**Crystals that contain nitrogen: formation energy, elastic constant C11 and shear modulus**

This table collects 9 crystals that contain nitrogen together with their formation energy, elastic constant C11 and shear modulus. The values come from calculations with PET-OMAD-S, run in UPET 0.3.1.

\begin{tabular}{lrrrr}
\hline
crystal & structure & formation energy (eV/atom) & C11 (GPa) & shear modulus (GPa) \\
\hline
HfMoN2 & P4/mmm & -1.1071 & 487 & 136.9 \\
ZrTiNbN3 & P3m1 & -1.6864 & 423 & 130.9 \\
GaB4P2N3 & R3m & -0.4235 & 340 & 126.2 \\
MgZr2N3Cl & P4/mmm & -1.5684 & 381 & 93.1 \\
Ga2In3N5 & R3m & -0.1797 & 238 & 62.6 \\
YIn2BN4 & I4/mmm & -0.0980 & 170 & 54.4 \\
Ba2ScVN4 & P4mm & -1.1985 & 162 & 40.9 \\
Y2AlInN4 & P3m1 & -1.0459 & 175 & 30.0 \\
Y3GaN4 & P-43m & -1.2123 & 151 & 29.1 \\
\hline
\end{tabular}

Of all the crystals in the table, YIn2BN4 has the highest formation energy, -0.0980 eV/atom, and ZrTiNbN3 has the lowest, -1.6864 eV/atom. Knowing the formation energy of a crystal here does not tell you much about its elastic constant C11. Averaged over the 3 crystals that contain indium, the formation energy is -0.4412 eV/atom. Over all the others, it is -1.1994 eV/atom.